The table below lists ionisation energy and electron affinity for 13 films with (11-20) faces, all calculated with AM05 in SIESTA 5.4.2. The crystal structures were relaxed beforehand with PBEsol.

| crystal | crystal structure | film | ionisation energy (eV) | electron affinity (eV) |
|---|---|---|---|---|
| ZnCdSe2(11-20) | R3m | 8.3 Å | 5.8 | 3.9 |
| GaIn2Sb3(11-20) | P3m1 | 6.8 Å | 4.5 | 4.3 |
| GaInSb2(11-20) | P3m1 | 4.4 Å | 4.9 | 3.5 |
| ZnHgS2(11-20) | P3m1 | 5.9 Å | 5.9 | 3.8 |
| SrZn2Sb2(11-20) | P-3m1 | 6.7 Å | 3.5 | 2.9 |
| K5Br2Cl3(11-20) | R-3m | 9.0 Å | 5.4 | 0.7 |
| ScZn2Te3H(11-20) | P-6m2 | 3.9 Å | 5.4 | 4.6 |
| YInTeSe(11-20) | R3m | 8.4 Å | 3.9 | 3.0 |
| Al2GaIn2As5(11-20) | R3m | 6.2 Å | 5.0 | 4.6 |
| NbCuO3(11-20) | R-3c | 7.7 Å | 5.4 | 4.5 |
| GaInSbAs(11-20) | P3m1 | 4.3 Å | 5.1 | 3.5 |
| GeSnPb3C3(11-20) | P3m1 | 9.9 Å | 4.4 | 4.3 |
| Zn5Te2Se2S(11-20) | R3m | 4.1 Å | 5.6 | 2.5 |

Knowing the electron affinity here doesn't tell you much about the ionisation energy.